Computed with LDA (Quantum ESPRESSO): minimum direct gaps for 15 crystals of two elements. Geometries come from an earlier relaxation with PBEsol. Mean atomic mass comes straight from the formula, not from the calculations.

```json
[
  {"crystal": "Cs2Te3 (Cmc2_1)", "minimum direct gap (eV)": 0.5, "mean atomic mass (u)": 129.7},
  {"crystal": "Cs2Se3 (Cmc2_1)", "minimum direct gap (eV)": 0.8, "mean atomic mass (u)": 100.5},
  {"crystal": "Hf3N4 (Fd-3m)", "minimum direct gap (eV)": 1.0, "mean atomic mass (u)": 84.5},
  {"crystal": "CuBr (wurtzite)", "minimum direct gap (eV)": 0.4, "mean atomic mass (u)": 71.7},
  {"crystal": "In2O3 (R-3)", "minimum direct gap (eV)": 1.1, "mean atomic mass (u)": 55.5},
  {"crystal": "RuP2 (Pnnm)", "minimum direct gap (eV)": 1.0, "mean atomic mass (u)": 54.3},
  {"crystal": "ZrS2 (P4_2/nmc)", "minimum direct gap (eV)": 0.7, "mean atomic mass (u)": 51.8},
  {"crystal": "SiGe (P3m1)", "minimum direct gap (eV)": 0.7, "mean atomic mass (u)": 50.4},
  {"crystal": "SiGe (R-3m)", "minimum direct gap (eV)": 0.3, "mean atomic mass (u)": 50.4},
  {"crystal": "ZnS (wurtzite)", "minimum direct gap (eV)": 2.0, "mean atomic mass (u)": 48.7},
  {"crystal": "ZnS (R3m)", "minimum direct gap (eV)": 2.0, "mean atomic mass (u)": 48.7},
  {"crystal": "Y2O3 (P-3m1)", "minimum direct gap (eV)": 4.5, "mean atomic mass (u)": 45.2},
  {"crystal": "Ge3N4 (Fd-3m)", "minimum direct gap (eV)": 2.1, "mean atomic mass (u)": 39.1},
  {"crystal": "SiO2 (Cc)", "minimum direct gap (eV)": 5.4, "mean atomic mass (u)": 20.0},
  {"crystal": "Li3N (P6/mmm)", "minimum direct gap (eV)": 1.4, "mean atomic mass (u)": 8.7}
]
```

SiO2 tops the table in minimum direct gap with 5.4 eV, while SiGe (R-3m) sits at the bottom with 0.3 eV. Crystals with a higher mean atomic mass mostly have a smaller minimum direct gap. Hf3N4 breaks the pattern relative to SiGe (R-3m), with a higher mean atomic mass (84.5 u vs 50.4 u) but a larger minimum direct gap (1.0 eV vs 0.3 eV). Averaged over the 3 crystals that contain oxygen, the minimum direct gap is 3.7 eV, against 1.1 eV for the rest.